Lattice parameter b, lattice parameter c and density of states near the Fermi level of crystals of space group Pnma from calculation

The following table reports calculated lattice parameter b, lattice parameter c and density of states near the Fermi level for 14 crystals of space group Pnma, obtained with PBE in the unnamed code.

```
crystal  b (Å)  c (Å)  DOS within 0.2 eV of the Fermi level (states/eV per atom)
FeB      2.947   3.99                                                      0.783
MnB      2.980   4.11                                                      0.505
TiB      3.052   4.57                                                      0.512
WP       3.269   6.25                                                      0.416
IrSi     3.272   6.31                                                      0.402
TiSe     3.471   6.27                                                      0.579
NiGe     3.486   5.84                                                      0.326
CrAs     3.577   6.27                                                      0.476
PdGe     3.610   6.32                                                      0.313
PtSi     3.629   5.99                                                      0.238
TiSi     3.648   5.01                                                      0.311
PtGe     3.753   6.17                                                      0.260
HfSi     3.792   5.25                                                      0.220
ZrSi     3.804   5.32                                                      0.262
```

For the majority of entries, a crystal whose density of states near the Fermi level is higher than that of another has a smaller lattice parameter b. Comparing TiSe and MnB shows a deviation from this behaviour, since TiSe combines a higher density of states near the Fermi level (0.579 states/eV per atom against 0.505 states/eV per atom) with a lattice parameter b that is larger (3.471 Å against 2.980 Å). Averaged over the 3 crystals that contain boron, the density of states near the Fermi level is 0.600 states/eV per atom, against 0.346 states/eV per atom for the others.